### Crystals with the rock-salt structure: calculated volumes per atom

Calculations with MS-B86bl in VASP yielded the volumes per atom of 9 crystals with the rock-salt structure, which are listed below. The mean atomic mass listed in the table follows from the composition and requires no calculation.

| crystal | volume per atom (Å³) | mean atomic mass (u) |
|---|---|---|
| MgSe | 20.91 | 52 |
| AlSe | 20.12 | 53 |
| MoC | 10.34 | 54 |
| GaSe | 21.01 | 74 |
| MgTe | 26.67 | 76 |
| InAs | 23.11 | 95 |
| CdSe | 23.33 | 96 |
| InSe | 25.44 | 97 |
| CdTe | 28.01 | 120 |

The volume per atom is largest for CdTe (28.01 Å³) and smallest for MoC (10.34 Å³). In general, a higher mean atomic mass is accompanied by a larger volume per atom.

An exception is MoC: its mean atomic mass (54 u) is higher than that of MgSe (52 u), yet its volume per atom (10.34 Å³) is smaller than that of MgSe (20.91 Å³). Down the group, the volume per atom increases at each step: AlSe 20.12 Å³, GaSe 21.01 Å³, InSe 25.44 Å³. Although AlSe and MoC have nearly the same mean atomic mass (53 u and 54 u), their volume per atom differs markedly (20.12 Å³ and 10.34 Å³).